Crystals of space group R3 that contain oxygen: transverse speed of sound, elastic constant C13 and Young's modulus

This table reports calculated transverse speed of sound, elastic constant C13 and Young's modulus for 11 crystals of space group R3 that contain oxygen. The calculations were made with PBEsol in Quantum ESPRESSO.

```
crystal,transverse speed of sound (km/s),C13 (GPa),Young's modulus (GPa)
NaLiTaNbO6,3.4,65,168.85
NaLiTa2O6,3.4,77,200.97
Li2TaSbO6,4.0,96,249.72
KHgAs3O6,1.3,17,19.43
ScAlGa2O6,4.3,123,249.70
Y3AlO6,3.7,96,183.37
ScAl3O6,5.5,117,303.99
LiHgAs3O6,1.6,4,28.22
Al3InO6,4.8,112,295.30
MgZnSn2O6,3.2,91,168.36
Al2GaInO6,4.2,116,262.72
```

Among these crystals, the Young's modulus reaches its maximum of 303.99 GPa for ScAl3O6 and its minimum of 19.43 GPa for KHgAs3O6. Where one crystal has a higher transverse speed of sound than another, its Young's modulus is in most cases higher too. ScAlGa2O6 does not fit this tendency: its transverse speed of sound is higher than that of Li2TaSbO6 (4.3 km/s against 4.0 km/s), yet its Young's modulus is lower (249.70 GPa against 249.72 GPa). Of the crystals in the table, 5 contain aluminium. Their mean Young's modulus is 259.02 GPa, compared with 139.26 GPa for the remaining ones.